We calculated the band gaps of 9 crystals of space group P-4m2 that contain selenium with LDA, running the calculations in GPAW. The table gathers the results. The structures used here were relaxed beforehand with r2SCAN, another method. The mean atomic mass was not calculated in the usual sense. You can get it from the formula alone.

\begin{tabular}{lrr}
\hline
crystal & band gap (eV) & mean atomic mass (u) \\
\hline
Al3CuAs2Se2 & 0.775 & 56.5 \\
LiAl3As2Se2 & 1.712 & 49.5 \\
AlCuSe2 & 0.530 & 62.1 \\
InCuSe2 & 0.000 & 84.1 \\
In3AgSb2Se2 & 0.000 & 106.7 \\
In3AgAs2Se2 & 0.000 & 95.0 \\
Al3AuAs2Se2 & 0.351 & 73.2 \\
Zn2SeS & 1.378 & 60.4 \\
MgCdSe2 & 1.225 & 73.7 \\
\hline
\end{tabular}

In this table, mean atomic mass and band gap tend to pull against each other, with a higher mean atomic mass in most cases pairing with a smaller band gap. MgCdSe2 and AlCuSe2 run against this tendency. MgCdSe2 has the higher mean atomic mass of the two (73.7 u and 62.1 u), while its band gap is larger (1.225 eV and 0.530 eV). Group the crystals by whether they contain indium. The 3 that do have a mean band gap of 0.000 eV, the others one of 0.995 eV. Compare Al3AuAs2Se2 and MgCdSe2. Their mean atomic mass is almost identical (73.2 u and 73.7 u), while their band gap differs clearly (0.351 eV and 1.225 eV).